## Calculated minimum direct gap and mean nearest-neighbour distance of crystals of space group R3m

The following table reports calculated minimum direct gap and mean nearest-neighbour distance for 11 crystals of space group R3m, obtained with r2SCAN in the unnamed code.

```
crystal     minimum direct gap (eV)  mean nearest-neighbour distance (Å)
Zn5Cd2Se7                     1.321                               2.4773
Cs4CdAsP                      1.212                               3.1320
AgGaS2                        1.247                               2.4375
K2HN                          1.328                               1.7907
Zn3CdO4                       0.535                               1.9825
ZrTiSn2O6                     2.515                               1.9973
Al4CdAs4Te                    1.271                               2.4992
HfC                           1.045                               2.1619
ZnPbTe2                       1.621                               2.7720
Mg2SeS                        3.457                               2.4833
In2O3                         1.515                               2.1236
```

With a mean nearest-neighbour distance of 3.1320 Å, Cs4CdAsP stands at the upper end of the range, while K2HN, at 1.7907 Å, marks the lower end. No systematic correlation between the minimum direct gap and the mean nearest-neighbour distance is apparent in these data. A comparison of Zn5Cd2Se7 and K2HN reveals a clear difference in mean nearest-neighbour distance (2.4773 Å and 1.7907 Å) despite nearly equal values of the minimum direct gap (1.321 eV and 1.328 eV).

Not every crystal treated here is necessarily one that can be made, since calculations of this kind do not show this, and some exist only on paper.